### The electron affinity, band gap and ionisation energy of films that contain phosphorus

Below are calculated values of the electron affinity, band gap and ionisation energy for 16 films that contain phosphorus. The method is PBE+D3(BJ), and the program is CP2K 2026.2. Before these calculations, the structures were relaxed with PBEsol.

```
crystal	crystal structure	film	electron affinity (eV)	band gap (eV)	ionisation energy (eV)
Al4InP5(11-20)	R3m	3.9 Å	3.926	2.3	6.2
Al3P2N(11-20)	P3m1	7.2 Å	4.096	1.6	5.7
BP(110)	zinc blende	11.2 Å	5.333	0.3	5.6
Al3AsP2(100)	Imm2	5.9 Å	5.303	0.3	5.6
Al2InP3(010)	Imm2	11.9 Å	4.483	1.1	5.6
AlInP2(010)	Cm	8.0 Å	3.708	1.9	5.6
AlGa2P3(100)	I-4m2	7.7 Å	4.270	1.3	5.5
AlGa4P5(100)	I-4m2	5.8 Å	5.051	0.4	5.4
AlGaInP3(010)	Imm2	9.9 Å	4.388	0.9	5.3
GaP(110)	zinc blende	17.3 Å	4.248	1.0	5.3
In2PN(11-20)	P3m1	7.6 Å	4.555	0.7	5.2
Ga3AsP2(010)	Cm	17.5 Å	4.138	1.0	5.1
Ga2InAs2P(11-20)	P3m1	6.1 Å	4.697	0.4	5.1
In5SbAs3P(11-20)	R3m	8.7 Å	3.952	0.9	4.9
Cd2P3I(001)	C2/c	7.4 Å	4.525	0.2	4.8
GaInP2(110)	Pmn2_1	3.6 Å	4.329	0.4	4.7
```

As a tendency, the band gap is smaller in crystals whose electron affinity is larger. This does not hold for every pair. AlGa2P3(100) does not fit the pattern when set beside In5SbAs3P(11-20). Its electron affinity is larger (4.270 eV against 3.952 eV). Its band gap is larger (1.3 eV against 0.9 eV). The band gap is largest for Al4InP5(11-20), with 2.3 eV. It is smallest for Cd2P3I(001), with 0.2 eV.